Calculated elastic constant C44 and elastic constant C33 for crystals of space group P4/mmm

The table below lists the elastic constant C44 and elastic constant C33 of 7 crystals of space group P4/mmm, all calculated with optB88-vdW in SIESTA.

```
crystal   C44 (GPa)  C33 (GPa)
Li5AgSO2       8.99        102
NaBi          11.02         46
Li2PbAsN      13.76        117
La2PN         45.68        179
Y2PN          70.95        242
ZrHfN2       114.86        548
ZrTiN2       132.93        552
```

The elastic constant C44 ranged from 8.99 GPa for Li5AgSO2 to 132.93 GPa for ZrTiN2, so these two crystals had the lowest and the highest elastic constant C44 in the set. On the whole, the elastic constant C33 was higher where the elastic constant C44 was higher, although the tendency was not strict. Against this tendency, NaBi had a higher elastic constant C44 than Li5AgSO2 (11.02 GPa against 8.99 GPa) but an elastic constant C33 that was lower (46 GPa against 102 GPa).